We calculated the work function and density of states near the Fermi level of 13 films that contain titanium with AM05, using SIESTA, and collected the results in the table below. The crystal structures used here had been relaxed beforehand with PBEsol.

| crystal | crystal structure | film | work function (eV) | DOS within 0.2 eV of the Fermi level (states/eV per atom) |
|---|---|---|---|---|
| Ti2Pd(100) | I4/mmm | 4.6 Å | 3.2 | 1.583 |
| TiAl(110) | Pmmm | 4.7 Å | 3.7 | 1.284 |
| HfTiN(100) | Pmn2_1 | 6.2 Å | 2.6 | 0.923 |
| TiVSi4(110) | F222 | 6.0 Å | 4.0 | 0.820 |
| HfTiSi4(010) | Amm2 | 5.4 Å | 4.2 | 0.800 |
| TiMoN2(10-10) | P-3m1 | 7.4 Å | 3.9 | 0.557 |
| TiSi2(001) | Fddd | 12.7 Å | 3.4 | 0.555 |
| Ti2N(100) | I4_1/amd | 6.2 Å | 2.7 | 0.555 |
| TiN(001) | rock salt | 10.5 Å | 2.8 | 0.404 |
| HfTi2N3(110) | I4/mmm | 4.3 Å | 2.0 | 0.390 |
| TiVO4(010) | Cmmm | 9.8 Å | 5.0 | 0.360 |
| HfTi2Nb3C6(100) | C2/m | 13.3 Å | 3.7 | 0.359 |
| TiTaC2(110) | P4/mmm | 6.6 Å | 3.5 | 0.243 |

- The highest density of states near the Fermi level in the table belongs to Ti2Pd(100) (1.583 states/eV per atom), and the lowest to TiTaC2(110) (0.243 states/eV per atom).
- Comparing the density of states near the Fermi level with the work function across the table shows no clear pattern.
- TiVO4(010) and HfTi2Nb3C6(100) have nearly the same density of states near the Fermi level (0.360 states/eV per atom and 0.359 states/eV per atom), but clearly different work functions: 5.0 eV for TiVO4(010) and 3.7 eV for HfTi2Nb3C6(100).